We calculate the maximum zone-centre phonon frequency without LO shift, volume per atom and formation energy of 9 crystals that contain lead with MACE-MPA-0, using MACE 0.3.16, and collect the results below.

| crystal | structure | max. phonon at Γ, no LO shift (cm⁻¹) | volume per atom (Å³) | formation energy (eV/atom) |
|---|---|---|---|---|
| Sc2ZrPbO6 | R32 | 677.88 | 13.2 | -2.93 |
| BaHf2PbO6 | Pm | 744.23 | 14.8 | -3.13 |
| YNbPb2O6 | Fm-3m | 805.49 | 15.2 | -2.33 |
| Ag2PbO2 | I4_1/amd | 522.79 | 17.6 | -0.52 |
| SnPb3C4 | P3m1 | 454.69 | 18.3 | 1.25 |
| SiPb6O8 | F-43m | 790.19 | 21.0 | -1.62 |
| Si4Pb | I-4m2 | 398.41 | 24.0 | 0.24 |
| CaTa2Pb2 | P4/nmm | 168.90 | 25.0 | 0.62 |
| HgSnPb4Te6 | P-3m1 | 134.56 | 33.9 | -0.34 |

At 1.25 eV/atom, the formation energy of SnPb3C4 is the highest in the set. BaHf2PbO6 has the lowest, -3.13 eV/atom. The volume per atom and the formation energy mostly increase together across the table. Compare HgSnPb4Te6 and SnPb3C4. The volume per atom of HgSnPb4Te6 is larger, 33.9 Å³ against 18.3 Å³, yet its formation energy of -0.34 eV/atom is lower than the 1.25 eV/atom of SnPb3C4. The mean formation energy is -2.11 eV/atom over the 5 crystals that contain oxygen and 0.44 eV/atom over the others.